### Calculated lattice parameter a and density of crystals of space group P3m1 that contain selenium

Here we summarize SevenNet-l3i5 calculations in SevenNet of the lattice parameter a and density for 11 crystals of space group P3m1 that contain selenium. Unlike the other columns, the mean atomic mass is taken from the formula rather than calculated.

| crystal | mean atomic mass (u) | a (Å) | density (g/cm³) |
|---|---|---|---|
| CdHg2PbSe4 | 130 | 4.45 | 6.57 |
| ZnPbTeSe | 120 | 4.21 | 5.99 |
| HgCdSe2 | 118 | 4.42 | 6.43 |
| MgSn2Pb3Se6 | 113 | 4.26 | 6.76 |
| Zn4Hg2TeSe5 | 99 | 4.21 | 6.11 |
| YAgSe2 | 89 | 4.71 | 5.11 |
| Cu3TeSe2 | 79 | 4.06 | 6.13 |
| MgCdSe2 | 74 | 4.33 | 4.29 |
| Mg5Hg3SeS7 | 64 | 4.15 | 4.25 |
| ZnCuSeS | 60 | 3.80 | 4.89 |
| NaLiSe2 | 47 | 4.48 | 3.40 |

Knowing the mean atomic mass of a crystal here tells you little about its lattice parameter a. The lattice parameter a spans from 3.80 Å for ZnCuSeS to 4.71 Å for YAgSe2. Averaged over the 3 crystals that contain zinc, the lattice parameter a is 4.07 Å. For the rest of the table it is 4.36 Å.